Each row of the table is one of 12 rhodium-doped crystals, with its distance to the site's neighbours and gap between filled and empty levels as obtained from r2SCAN calculations in VASP.

```
crystal    crystal structure                      defect  mean distance to neighbours (Å)  gap between filled and empty levels (eV)
IrSb3                   Im-3  Rh-doped, cell of 32 atoms                            2.627                                      0.23
HgTe             zinc blende  Rh-doped, cell of 32 atoms                            2.562                                      0.00
InCuSe2                I-42d  Rh-doped, cell of 32 atoms                            2.427                                      0.00
ZnS                   P6_3mc  Rh-doped, cell of 32 atoms                            2.377                                      0.62
Cu2ZnSnS4                I-4  Rh-doped, cell of 32 atoms                            2.297                                      0.00
ZnO                 wurtzite  Rh-doped, cell of 36 atoms                            2.136                                      0.39
InGaZnO4                 R3m  Rh-doped, cell of 28 atoms                            2.084                                      1.23
HfO2                P4_2/nmc  Rh-doped, cell of 24 atoms                            1.987                                      0.96
SrTiO3                I4/mcm  Rh-doped, cell of 40 atoms                            1.980                                      0.05
Na2PdC2                P-3m1  Rh-doped, cell of 30 atoms                            1.979                                      0.00
Si2N2O                Cmc2_1  Rh-doped, cell of 30 atoms                            1.936                                      1.02
WO3                   P4/ncc  Rh-doped, cell of 32 atoms                            1.886                                      0.00
```

In this table, the gap between filled and empty levels and the distance to the site's neighbours show no clear relation to each other. Among the crystals, 6 contain oxygen. Their mean distance to the site's neighbours is 2.002 Å, compared with 2.378 Å for the remaining ones.